# Computed effective electron mass, minimum optical phonon frequency, band gap and refractive index for crystals of space group R-3m

What the table holds is the effective electron mass, minimum optical phonon frequency, band gap and refractive index of 7 crystals of space group R-3m, and every value comes from an r2SCAN calculation run in the unnamed code.

```
crystal   electron mass (mₑ)  min. optical phonon at Γ (cm⁻¹)  band gap (eV)  long-wavelength refractive index
Si5PbN8                 0.30                           127.52           1.48                             2.399
YGaN2                   0.43                            84.43           1.93                             2.841
Sr3Ta2O8                0.44                          -101.91           4.88                             1.826
Ba3Ta2O8                0.44                           -49.51           5.22                             1.860
Ca3Ta2O8                0.46                           -85.55           4.79                             1.845
HfSi5N8                 0.47                           110.59           2.45                             2.391
ZrSi5N8                 0.51                           107.67           2.16                             2.426
```

Broadly, crystals with a larger band gap have a lower refractive index, though not every pair follows this. Not every pair fits. With 1.93 eV, YGaN2 has a larger band gap than Si5PbN8 (1.48 eV), and still its refractive index of 2.841 is higher than that of Si5PbN8, 2.399. Split the table into the 3 crystals that contain tantalum and the others, and the mean refractive index is 1.844 for the first group and 2.514 for the second. Nothing in the table has a refractive index above that of YGaN2, 2.841, or below that of Sr3Ta2O8, 1.826. Quick point about the phonon table. Negative entries stand for imaginary frequencies, so any row with one belongs to a structure that isn't stable in this arrangement.